**Results for sheets that contain tellurium: band gap and interlayer binding energy**

We calculated the band gap and interlayer binding energy of 6 sheets that contain tellurium with rVV10, using VASP. The values are collected below.

```
crystal	form	band gap (eV)	binding energy of the two layers (J/m²)
SnSb2Te4	turned 180°, Te over Te	0.52	0.250
WTeSe	turned 180°, Se over Te	0.75	0.323
SnBiSbTe4	turned 180°, Te over Bi	0.48	0.404
As2Te2S	parallel, Te over S	0.66	0.420
GaGeSbTe4	turned 180°, Te over Ga	0.00	0.443
GePbTeSe2	parallel, Se over Pb	0.00	0.564
```

There is a general tendency for the band gap to be smaller in crystals where the interlayer binding energy is higher. WTeSe goes against this tendency. Its interlayer binding energy is higher than that of SnSb2Te4 (0.323 J/m² against 0.250 J/m²), yet its band gap is larger (0.75 eV against 0.52 eV).